The values in this table come from PET-MAD-S 1.6 calculations in UPET 0.3.1 and cover the transverse speed of sound, lattice parameter a and elastic constant C44 of 8 crystals with the rock-salt structure that contain selenium.

```
crystal  transverse speed of sound (km/s)  a (Å)  C44 (GPa)
GaSe                                 2.09  5.461      26.80
GeSe                                 2.57  5.638      22.94
CdSe                                 2.09  5.681      27.24
InSe                                 1.85  5.866      19.45
CaSe                                 3.05  5.944      28.91
SnSe                                 2.08  6.030      16.00
LaSe                                 2.28  6.101      18.13
PbSe                                 1.65  6.186      12.13
```

The highest elastic constant C44 belongs to CaSe (28.91 GPa), the lowest to PbSe (12.13 GPa). A higher elastic constant C44 tends to go with a higher transverse speed of sound in this table. The tendency does not hold between CdSe and GeSe: the elastic constant C44 is 27.24 GPa for CdSe and 22.94 GPa for GeSe, but the transverse speed of sound is 2.09 km/s for CdSe and 2.57 km/s for GeSe, so CdSe has the lower transverse speed of sound. In the series GeSe 22.94 GPa, SnSe 16.00 GPa, PbSe 12.13 GPa, one element moves down its group from entry to entry, and the elastic constant C44 decreases every time.